## Crystals of space group Pm that contain nitrogen and their calculated formation energy, density of states near the Fermi level and volume per atom

The following table holds calculated values. It gives the formation energy, density of states near the Fermi level and volume per atom for 11 crystals of space group Pm that contain nitrogen. The calculations used PBEsol in VASP 6.6.1. The mean atomic mass is not a result of the calculations. It follows from the formula of each crystal.

| crystal | formation energy (eV/atom) | DOS within 0.2 eV of the Fermi level (states/eV per atom) | mean atomic mass (u) | volume per atom (Å³) |
|---|---|---|---|---|
| GaInSb2N4 | 0.212 | 0.13 | 60.5 | 16.4 |
| GaInSbN | 0.058 | 0.21 | 80.1 | 21.8 |
| Al2Ga2Sb3N | -0.019 | 0.22 | 71.6 | 23.6 |
| Ga2In2SbN3 | -0.056 | 0.13 | 66.6 | 16.4 |
| AlIn3SbN3 | -0.170 | 0.16 | 66.9 | 17.2 |
| TaNbCN | -0.831 | 0.53 | 75.0 | 11.0 |
| Ta2VCN2 | -0.888 | 0.29 | 75.5 | 10.7 |
| TiAl3N4 | -1.375 | 0.33 | 23.1 | 10.9 |
| Zr2HfTiN2 | -1.397 | 0.48 | 72.8 | 14.6 |
| Hf2Nb2CN3 | -1.458 | 0.31 | 74.6 | 11.1 |
| ZrHf3C2N2 | -1.547 | 0.25 | 84.8 | 11.9 |

Among these crystals, the volume per atom is largest for Al2Ga2Sb3N (23.6 Å³). It is smallest for Ta2VCN2 (10.7 Å³). As a rule, a higher density of states near the Fermi level goes with a smaller volume per atom in this table. Al2Ga2Sb3N and GaInSb2N4 form an exception. Al2Ga2Sb3N has the higher density of states near the Fermi level of the two, with 0.22 states/eV per atom against 0.13 states/eV per atom. Its volume per atom, however, is larger, with 23.6 Å³ against 16.4 Å³.